Results for crystals of two elements: density and volume per atom

We ran MS2 calculations in VASP for 10 crystals of two elements, and the table gives their density and volume per atom. The column for mean atomic mass is taken from the formula, not from the calculations.

| crystal | density (g/cm³) | mean atomic mass (u) | volume per atom (Å³) |
|---|---|---|---|
| CoGe (P2_13) | 9.2 | 66 | 11.9 |
| TiC (zinc blende) | 3.8 | 30 | 13.1 |
| Ge5Sn3 (Pm) | 5.5 | 90 | 27.4 |
| TaAs (I4_1md) | 12.5 | 128 | 17.0 |
| RbF (rock salt) | 3.8 | 52 | 22.7 |
| MnPd (P4/mmm) | 9.3 | 81 | 14.4 |
| CeO2 (fluorite) | 7.2 | 57 | 13.2 |
| RuTe2 (Pa-3) | 9.1 | 119 | 21.7 |
| GaN (wurtzite) | 6.2 | 42 | 11.2 |
| In2Bi (antifluorite) | 7.3 | 146 | 33.1 |

In most pairs, the crystal with the higher mean atomic mass also has the larger volume per atom. An exception appears with MnPd (mean atomic mass 81 u, volume per atom 14.4 Å³) and RbF (mean atomic mass 52 u, volume per atom 22.7 Å³): the crystal with the higher mean atomic mass, MnPd, has the smaller volume per atom.